Below, 12 crystals of two elements are listed together with their elastic constant C11, elastic constant C33, mean nearest-neighbour distance and density. All values were computed in UPET with PET-MAD-S 1.6.

| crystal | C11 (GPa) | C33 (GPa) | mean nearest-neighbour distance (Å) | density (g/cm³) |
|---|---|---|---|---|
| In2Ag3 (R-3m) | 81.15 | 108 | 2.828 | 9.256 |
| Ge7Sn (P3m1) | 100.61 | 122 | 2.487 | 5.298 |
| Th2Ag (I4/mcm) | 106.55 | 123 | 3.107 | 11.341 |
| WO3 (R-3c) | 140.62 | 213 | 1.898 | 7.260 |
| Si9Sn (I-4m2) | 151.80 | 131 | 2.387 | 2.876 |
| NbCu (I4_1/amd) | 172.38 | 238 | 2.639 | 8.621 |
| VN (wurtzite) | 242.20 | 416 | 1.879 | 5.060 |
| Nb2Mo3 (I4/mmm) | 272.13 | 266 | 2.758 | 9.456 |
| AlMo3 (P4/mmm) | 278.56 | 261 | 2.703 | 8.559 |
| In2O3 (R-3c) | 293.90 | 225 | 2.129 | 7.239 |
| TaRu11 (R32) | 430.50 | 515 | 2.642 | 12.907 |
| RhRu3 (P-6m2) | 460.87 | 532 | 2.643 | 12.437 |

Elastic constant C33 and elastic constant C11 are positively correlated in this set: crystals whose elastic constant C33 is higher mostly have a higher elastic constant C11. This does not apply to every pair. VN has a higher elastic constant C33 than In2O3 (416 GPa and 225 GPa) and nevertheless a lower elastic constant C11 (242.20 GPa and 293.90 GPa). RhRu3 and In2Ag3 mark the two ends of the elastic constant C11 range, at 460.87 GPa and 81.15 GPa respectively.